Computed formation energy and minimum direct gap for crystals of four elements

We ran PBE calculations in VASP 6.6.1 for 9 crystals of four elements. The table shows the resulting formation energy and minimum direct gap.

\begin{tabular}{lrr}
\hline
crystal & formation energy (eV/atom) & minimum direct gap (eV) \\
\hline
Zn2Hg2SnS5 (Imm2) & -0.385 & 1.2 \\
V4Co4Si3Sn (P-43m) & -0.416 & 0.8 \\
LiCuIBr (R3m) & -0.826 & 1.2 \\
MgZn3SeS3 (R3m) & -0.920 & 1.6 \\
HfNbCrN3 (P3m1) & -1.037 & 0.3 \\
Ca2NbAlS6 (R3) & -1.360 & 1.4 \\
MgZnGe2O4 (Pm) & -1.527 & 2.4 \\
ZrSnPb2O6 (Fm-3m) & -1.933 & 2.5 \\
KLuZr2O6 (Pmm2) & -3.123 & 3.9 \\
\hline
\end{tabular}

The formation energy and the minimum direct gap mostly run against each other: a higher formation energy usually means a smaller minimum direct gap. Compare Zn2Hg2SnS5 and HfNbCrN3. Zn2Hg2SnS5 has a higher formation energy (−0.385 eV/atom, against −1.037 eV/atom for HfNbCrN3), but a larger minimum direct gap (1.2 eV, against 0.3 eV).